For this exercise we took 18 crystals of space group Cmmm and calculated their density and mean nearest-neighbour distance with PET-OMAD-S, using UPET. The results are in the table. Unlike the other columns, the mean atomic mass needed no calculation. We worked it out from the formula.

| crystal | density (g/cm³) | mean atomic mass (u) | mean nearest-neighbour distance (Å) |
|---|---|---|---|
| Si3SnO8 | 5.16 | 28 | 1.808 |
| Sc7AlN8 | 4.36 | 28 | 2.184 |
| ZrTi2SiO8 | 4.64 | 29 | 1.880 |
| Sc4AlInN6 | 5.11 | 34 | 2.161 |
| BaSrAl8 | 3.28 | 44 | 2.805 |
| TaPO4 | 8.00 | 46 | 1.776 |
| Mg4TeSeS2 | 3.76 | 46 | 2.693 |
| ZrTiSi2 | 5.11 | 49 | 2.625 |
| TiNb7N8 | 8.11 | 51 | 2.152 |
| Cs2Ca2BrCl5 | 3.18 | 60 | 2.905 |
| Ga3Ni5 | 9.12 | 63 | 2.439 |
| ZrHfS4 | 4.94 | 66 | 2.500 |
| TaAl4W | 8.44 | 79 | 2.710 |
| Cu5Pt | 11.83 | 85 | 2.528 |
| Zr4ZnAg | 7.40 | 90 | 2.950 |
| NbMo3 | 10.00 | 95 | 2.704 |
| YTlBr4 | 4.52 | 102 | 2.830 |
| SnPb3Se2S2 | 7.52 | 120 | 2.963 |

When we sorted the crystals by mean atomic mass, the mean nearest-neighbour distance mostly rose along with it: where the mean atomic mass was higher, the mean nearest-neighbour distance was usually larger too. The trend did not hold for every pair. Ga3Ni5 had the higher mean atomic mass (63 u against 44 u), yet its mean nearest-neighbour distance (2.439 Å) was smaller than that of BaSrAl8 (2.805 Å). Of all the crystals, SnPb3Se2S2 had the largest mean nearest-neighbour distance (2.963 Å), while TaPO4 had the smallest (1.776 Å).